Calculations with PBEsol in GPAW give the Young's modulus and transverse speed of sound of the 16 crystals of space group R-3m shown in the table.

```
crystal	Young's modulus (GPa)	transverse speed of sound (km/s)
Li5Zr2	34.01	2.2
K3Cu3Sb2	29.53	1.6
InSbTe2	57.86	1.8
ZnAg	83.55	1.8
LuHf2B6	537.01	4.7
Lu2HfB6	475.89	4.5
YInN2	224.49	3.5
YZn	63.45	2.1
Ta2WB6	466.48	3.8
MgHf2B6	482.08	5.0
KNaI2	18.96	1.5
ZrTaGe2	156.58	2.5
Cu3AgO2	32.35	1.3
Rb4HgP2	19.77	1.4
SrCaO2	164.06	3.9
CdSnAs2	78.94	2.0
```

The transverse speed of sound ranges from 1.3 km/s for Cu3AgO2 to 5.0 km/s for MgHf2B6. A higher Young's modulus mostly goes with a higher transverse speed of sound in this table. An exception: ZnAg has a higher Young's modulus than Li5Zr2 (83.55 GPa and 34.01 GPa), but the transverse speed of sound of ZnAg, 1.8 km/s, is lower than that of Li5Zr2, 2.2 km/s.